### Mean nearest-neighbour distance and minimum direct gap for a set of films that contain arsenic

Calculations with PBE in the unnamed code gave the mean nearest-neighbour distance and minimum direct gap of 12 films that contain arsenic, which are collected in this table.

| crystal | crystal structure | film | mean nearest-neighbour distance (Å) | minimum direct gap (eV) |
|---|---|---|---|---|
| CsRb4Ca2As3(100) | I4/mmm | 5.5 Å | 3.2782 | 0.22 |
| In2SbAs(100) | P-4m2 | 6.8 Å | 2.7568 | 0.53 |
| In3Sb2As(010) | Imm2 | 13.8 Å | 2.7434 | 0.24 |
| In4SbAs3(11-20) | P3m1 | 6.7 Å | 2.6859 | 0.92 |
| AlInSbAs(11-20) | P3m1 | 15.3 Å | 2.5722 | 0.57 |
| CdAs(001) | Pbca | 8.2 Å | 2.5682 | 0.75 |
| Ga3SbAs2(11-20) | P3m1 | 6.3 Å | 2.5133 | 0.54 |
| Al2InAs3(010) | Imm2 | 6.2 Å | 2.5028 | 0.77 |
| Ga2SbAs(11-20) | R3m | 4.2 Å | 2.4927 | 1.48 |
| AlGaInAs3(010) | Imm2 | 4.2 Å | 2.4633 | 1.35 |
| AlAs(110) | zinc blende | 10.1 Å | 2.4607 | 1.32 |
| Al2GaAs2P(010) | Cm | 4.0 Å | 2.3560 | 2.02 |

The calculated mean nearest-neighbour distance was largest for CsRb4Ca2As3(100) (3.2782 Å) and smallest for Al2GaAs2P(010) (2.3560 Å). Crystals with a larger minimum direct gap mostly had a smaller mean nearest-neighbour distance.

In4SbAs3(11-20) and Ga3SbAs2(11-20) went against this. With a minimum direct gap of 0.92 eV, In4SbAs3(11-20) exceeded Ga3SbAs2(11-20), at 0.54 eV, yet the mean nearest-neighbour distance of In4SbAs3(11-20) was 2.6859 Å and thus larger than the 2.5133 Å of Ga3SbAs2(11-20). Another exception concerned Ga2SbAs(11-20) and AlAs(110). Although Ga2SbAs(11-20) had the larger minimum direct gap, at 1.48 eV against 1.32 eV, its mean nearest-neighbour distance was larger, at 2.4927 Å against 2.4607 Å for AlAs(110).